# Computed density and mean nearest-neighbour distance for crystals that contain tin

Listed here are 8 crystals that contain tin together with their density and mean nearest-neighbour distance, which were computed with AM05 using VASP 6.6.1.

| crystal | structure | density (g/cm³) | mean nearest-neighbour distance (Å) |
|---|---|---|---|
| Cs2SnCl6 | Fm-3m | 3.250 | 2.7486 |
| MgCu2SnS4 | P-3m1 | 3.699 | 2.2224 |
| CsSnBr3 | Pnma | 4.274 | 3.0562 |
| Sr2TiSnO6 | I4/m | 5.768 | 2.0966 |
| SnSiO4 | Pnc2 | 5.947 | 1.7936 |
| SnPbSe2 | P4/mmm | 7.272 | 3.0223 |
| ZrSnPb2O6 | Fm-3m | 8.648 | 2.2163 |
| NiAuSn | I4/mmm | 12.267 | 2.6610 |

The values give no clear sign that the mean nearest-neighbour distance depends on the density here. The mean nearest-neighbour distance ranges from 1.7936 Å for SnSiO4 up to 3.0562 Å for CsSnBr3.

Whether every crystal listed here can be made is not something these calculations reveal, and some are known only as computed structures.